## Table of band gaps for crystals that contain boron

We consider 10 crystals that contain boron. Their band gaps were calculated with CP2K at the PBE+D4 level and are listed below. The calculations use structures that had previously been relaxed with PBEsol. Of the quantities listed, only the mean atomic mass is obtained from the formula rather than from the calculations.

| crystal | structure | band gap (eV) | mean atomic mass (u) |
|---|---|---|---|
| GaB2As3 | Cmc2_1 | 0.93 | 53 |
| In4B2As3P3 | P1 | 0.20 | 67 |
| In2BP3 | Imm2 | 0.25 | 56 |
| In4B2AsP5 | Cm | 0.23 | 59 |
| In2B4P3N3 | Cm | 0.00 | 34 |
| BaAlBO3F2 | P-62c | 6.52 | 33 |
| Al2B4P3N3 | Cm | 0.00 | 19 |
| LiBTeS | Pmm2 | 0.00 | 44 |
| Ga2B4P3N3 | Cm | 0.00 | 26 |
| InBSbN | R3m | 0.00 | 65 |

Of the crystals in the table, 6 contain phosphorus. Their mean band gap is 0.11 eV, and that of the others 1.86 eV. The band gap does not follow the mean atomic mass in any evident way here.